The lattice parameter a and density of 7 crystals with the zinc-blende structure were calculated with PBE+SOC in VASP, and the results are collected in the following table. Unlike the other columns, the mean atomic mass is determined by the formula alone and was not calculated.

| crystal | mean atomic mass (u) | a (Å) | density (g/cm³) |
|---|---|---|---|
| HgS | 116 | 5.9863 | 7.21 |
| CdSe | 96 | 6.2054 | 5.32 |
| InAs | 95 | 6.1898 | 5.32 |
| BAs | 43 | 4.8164 | 5.09 |
| NbP | 62 | 5.5856 | 4.72 |
| CdS | 72 | 5.9362 | 4.59 |
| GaP | 50 | 5.5058 | 4.01 |

- No crystal in the table exceeds the lattice parameter a of CdSe (6.2054 Å), and none falls below that of BAs (4.8164 Å).
- Lattice parameter a and mean atomic mass are positively correlated in this set: crystals whose lattice parameter a is larger mostly have a higher mean atomic mass.
- Compared with HgS, CdSe combines a larger lattice parameter a (6.2054 Å versus 5.9863 Å) with a lower mean atomic mass (96 u versus 116 u), contrary to the tendency stated above.
- HgS and CdS have nearly the same lattice parameter a (5.9863 Å and 5.9362 Å) but clearly different mean atomic masses (116 u and 72 u).